This table summarizes density of states near the Fermi level, volume per atom and density of 10 crystals of space group P-3m1, as computed at the PBEsol level with Quantum ESPRESSO.

```
crystal,DOS within 0.2 eV of the Fermi level (states/eV per atom),volume per atom (Å³),density (g/cm³)
Ta4CN3,0.31,10.8,15.001
Hf2NbCN2,0.31,11.4,11.942
TaNb2CN2,0.42,10.7,10.540
ZrWMo2N4,0.37,10.3,10.534
Zr2HfCN2,0.28,12.0,9.252
TaNb2P3,0.68,15.8,8.060
CoPt2Si6,0.18,14.7,7.766
VMnSb2,0.88,19.2,7.536
TiNbAlC,0.30,14.0,5.340
Cs2NbF6,1.14,18.9,4.626
```

In general, volume per atom falls as density rises in this set. This does not hold for Ta4CN3 and ZrWMo2N4: Ta4CN3 has the higher density (15.001 g/cm³ against 10.534 g/cm³), but its volume per atom is larger (10.8 Å³ against 10.3 Å³). Although Ta4CN3 has the larger volume per atom, it is the denser of the two. The reason is its higher mean atomic mass, 97.2 u against 65.4 u for ZrWMo2N4, since density equals mean atomic mass over volume per atom. Across the set, density spans 4.626 g/cm³ (Cs2NbF6) to 15.001 g/cm³ (Ta4CN3). Among the 5 crystals that contain nitrogen, the mean density is 11.454 g/cm³. For all others it is 6.666 g/cm³.